Table of maximum shift of a host atom, outward shift of the neighbours and defect formation energy for aluminium vacancies

The table lists 9 aluminium vacancies with their maximum shift of a host atom, outward shift of the neighbours and defect formation energy. All values were calculated with MACE-MPA-0 in MACE.

```
crystal     crystal structure                                                                 defect  max. shift of a host atom (Å)  mean outward shift of neighbours (Å)  defect formation energy (eV)
Al3Ni                    Cmmm                  Al vacancy (next to 10 Al and 2 Ni), cell of 31 atoms                          0.216                                -0.057                        -0.021
AlAg                     Pmmn  Al vacancy, −1.2% biaxial strain in the (010) plane, cell of 31 atoms                          0.051                                -0.030                         0.431
Al3Pd2                  P-3m1                            Al vacancy (11-fold site), cell of 29 atoms                          0.106                                -0.028                         0.822
LaAl3Pd2               P6/mmm                                           Al vacancy, cell of 35 atoms                          0.059                                -0.018                         1.730
Ti2Al3Co                 Pmm2                             Al vacancy (site 5 of 6), cell of 47 atoms                          0.474                                -0.090                         2.493
Al3GaP4                 P-43m                                           Al vacancy, cell of 31 atoms                          0.125                                -0.125                         3.342
Al8AsP7                   R3m                             Al vacancy (site 2 of 8), cell of 47 atoms                          0.191                                -0.148                         4.049
Al2CdS4                spinel                                           Al vacancy, cell of 27 atoms                          0.821                                 0.222                         4.791
AlIn2Cu3O6              P-3m1                                           Al vacancy, cell of 47 atoms                          0.275                                 0.257                         7.581
```

Of all entries, the Al vacancy in AlIn2Cu3O6 has the largest outward shift of the neighbours (0.257 Å). At the other end stands the Al vacancy in Al8AsP7, with -0.148 Å. Here the defect formation energy does not follow the outward shift of the neighbours in any clear way.

The defect energies are for neutral defects. Atoms are taken to be exchanged with the pure elements.